The table lists volume per atom, formation energy and maximum atomic spin moment for 8 crystals of space group Fddd. I calculated all values with PBE+U in VASP 6.6.1.

```
crystal      volume per atom (Å³)  formation energy (eV/atom)  max. spin moment of an atom (μB)
NaCrAgO3                     11.6                       −1.54                              2.97
SrCr2P2O10                   11.6                       −2.61                              2.59
EuNi2Ge4                     20.4                       −0.24                              6.73
MnCr2As2O10                  11.9                       −1.81                              4.68
Na3Mn2BiO6                   12.6                       −1.84                              4.60
ZnNi2P2O8                    11.4                       −2.04                              1.79
Cr2CdP2O10                   11.1                       −2.28                              2.55
Fe2HgP2O8                    12.9                       −2.07                              3.76
```

- EuNi2Ge4 has the largest volume per atom in the table, 20.4 Å³. Cr2CdP2O10 has the smallest, 11.1 Å³.
- A larger volume per atom tends to go with a larger maximum atomic spin moment, though not in every case.
- One exception: Fe2HgP2O8 has a larger volume per atom than MnCr2As2O10, 12.9 Å³ against 11.9 Å³, but its maximum atomic spin moment is smaller, 3.76 μB against 4.68 μB.
- Averaged over the 4 crystals that contain chromium, the volume per atom is 11.6 Å³. For the others it is 14.3 Å³.